## Gap between filled and empty levels and maximum atomic spin moment of point defects in crystals that contain sulfur: calculated values

We calculated the gap between filled and empty levels and maximum atomic spin moment of 11 point defects in crystals that contain sulfur with PBEsol, using SIESTA 5.4.2, and collected the results in the table below.

| crystal | crystal structure | defect | gap between filled and empty levels (eV) | max. spin moment of an atom (μB) |
|---|---|---|---|---|
| Mg2SeS | P-4m2 | Mg vacancy, cell of 31 atoms | 0.00 | 0.4 |
| Se3S | P3_121 | I-doped, cell of 36 atoms | 0.13 | 0.4 |
| ZnS | P6_3mc | Re-doped, cell of 36 atoms | 0.00 | 0.6 |
| LiHS | Ama2 | Pb-doped, cell of 48 atoms | 0.37 | 0.5 |
| W2MoSe3S3 | – | Cl-doped, sheet, cell of 27 atoms | 0.10 | 0.3 |
| La2SO2 | P-3m1 | 25% As, +3% biaxial strain in the (0001) plane | 0.00 | 0.7 |
| CuInS2 | I-42d | Co-doped, cell of 32 atoms | 0.00 | 1.7 |
| CrCuS2 | R3m | Cr-on-Cu antisite, cell of 28 atoms | 0.09 | 3.1 |
| Li5PS4Cl2 | Amm2 | 6.25% Bi | 0.15 | 0.6 |
| CrAgS2 | R3m | S vacancy (6-fold site), −2% biaxial strain in the (0001) plane, cell of 27 atoms | 0.34 | 3.1 |
| MoS2 | – | P-doped, sheet, cell of 36 atoms | 0.10 | 0.3 |

The maximum atomic spin moment and the gap between filled and empty levels did not follow each other in any evident way.